Films that contain magnesium: minimum direct gap and electron affinity

This table holds calculated minimum direct gap and electron affinity for 17 films that contain magnesium. The calculations used PBE and were run in Quantum ESPRESSO 7.5.

```
crystal,crystal structure,film,minimum direct gap (eV),electron affinity (eV)
MgZn3SeS3(11-20),R3m,9.9 Å,2.28,3.62
Mg3ZnO4(010),C2/m,6.0 Å,1.51,3.34
MgZnSe2(11-20),R3m,4.1 Å,2.72,3.39
MgCdSeS(11-20),R3m,6.3 Å,2.17,3.82
MgCd2Te3(11-20),P3m1,4.6 Å,2.21,3.35
SrMgS2(001),–,"12 Å, Mg at the surface",1.88,4.26
CaMg2Sn2S5(100),I4/mmm,4.0 Å,2.23,2.98
MgAl2N2(11-20),R-3m,9.1 Å,1.05,3.19
MgZn2CdS4(11-20),P3m1,4.0 Å,2.88,3.45
Mg5Se2S3(11-20),R3m,4.1 Å,2.95,3.27
Mg4CdS5(11-20),R3m,4.1 Å,3.14,3.41
Mg2TeS(010),Cm,8.7 Å,2.37,3.29
MgHfN2(110),I-42d,3.4 Å,1.20,2.73
MgCd4Te5(100),Imm2,9.3 Å,1.57,3.85
MgHf2O5(010),Cmcm,10.4 Å,3.60,3.50
Mg2CdHgTe4(010),Cm,7.0 Å,1.63,3.80
Mg5ZnO6(100),C2/m,19.2 Å,3.33,1.93
```

Of all crystals listed, SrMgS2(001) has the largest electron affinity (4.26 eV) and Mg5ZnO6(100) the smallest (1.93 eV). Knowing the minimum direct gap of a crystal here says little about its electron affinity. The 3 crystals that contain oxygen have a mean electron affinity of 2.92 eV. The others have a mean of 3.46 eV.